## Band gap, ionisation energy and electron affinity across a set of films with (11-20) faces

The table below lists the band gap, ionisation energy and electron affinity of 8 films with (11-20) faces. All values were calculated with WC in PySCF. The atomic positions and cell shapes come from an earlier relaxation with PBEsol.

```
crystal            crystal structure   film  band gap (eV)  ionisation energy (eV)  electron affinity (eV)
AlP(11-20)                  wurtzite  9.7 Å           1.83                    5.86                   4.030
CdPbTe2(11-20)                  R-3m  4.4 Å           0.99                    4.87                   3.880
AlInAsP(11-20)                  P3m1  8.2 Å           1.63                    5.44                   3.812
Al2AsP(11-20)                    R3m  3.9 Å           2.08                    6.05                   3.968
Pb2TeS(11-20)                   R-3m  4.4 Å           1.42                    4.75                   3.332
Al2SbP(11-20)                    R3m  8.2 Å           0.84                    5.24                   4.402
Ge5Te2Se2S(11-20)                R3m  8.0 Å           0.58                    4.81                   4.236
GeSnTeSe(11-20)                  R3m  8.4 Å           0.59                    4.65                   4.055
```

In this table, a larger band gap mostly comes with a higher ionisation energy. We should read this as a tendency, since not every pair of crystals follows it. We can see an exception when we compare Pb2TeS(11-20) with Al2SbP(11-20). Pb2TeS(11-20) has the larger band gap (1.42 eV against 0.84 eV), and yet its ionisation energy of 4.75 eV is lower than the 5.24 eV of Al2SbP(11-20). Of all the crystals in the table, Al2AsP(11-20) has the largest band gap, at 2.08 eV, and Ge5Te2Se2S(11-20) has the smallest band gap, at 0.58 eV.